The density, band gap, density of states near the Fermi level and volume per atom of crystals that contain chlorine

For 10 crystals that contain chlorine, the table gives the density, band gap, density of states near the Fermi level and volume per atom as calculated with PBE+D3(BJ) in VASP 6.6.1.

| crystal | density (g/cm³) | band gap (eV) | DOS within 0.2 eV of the Fermi level (states/eV per atom) | volume per atom (Å³) |
|---|---|---|---|---|
| TaBiAs2Cl2 (P-6m2) | 7.88 | 0.0 | 0.51 | 21.442 |
| WMoN2Cl2 (P-6m2) | 7.71 | 0.0 | 0.71 | 13.599 |
| NbWN2Cl2 (Cm) | 6.90 | 0.0 | 0.30 | 15.076 |
| YNbAs2Cl2 (P-6m2) | 5.28 | 0.0 | 0.74 | 21.102 |
| Ag2PH2Cl (Amm2) | 5.20 | 0.0 | 0.07 | 15.126 |
| ScNbAs2Cl2 (P-6m2) | 5.00 | 0.0 | 0.65 | 19.869 |
| BiSbI4Cl4 (Pmmm) | 4.93 | 0.0 | 0.63 | 33.038 |
| NiIrCl6 (C2) | 4.46 | 0.0 | 0.64 | 21.587 |
| YCl (R-3m) | 3.78 | 0.0 | 1.61 | 27.345 |
| TiCl3 (R-3) | 2.87 | 0.0 | 0.67 | 22.337 |

In the table, the highest density belongs to TaBiAs2Cl2 (7.88 g/cm³) and the lowest density to TiCl3 (2.87 g/cm³). Crystals with a higher density tend to have a smaller volume per atom. The tendency does not hold for TaBiAs2Cl2 and Ag2PH2Cl: the density of TaBiAs2Cl2 is higher (7.88 g/cm³ against 5.20 g/cm³), but its volume per atom, 21.442 Å³, is larger than that of Ag2PH2Cl, 15.126 Å³. TaBiAs2Cl2 owes its greater density over Ag2PH2Cl to the mass of its atoms: 101.78 u on average, compared with 47.36 u. Since density is mass per atom over volume per atom, this outweighs its larger volume per atom.

As is usual for PBE+D3(BJ), the calculated band gaps tend to be smaller than measured ones.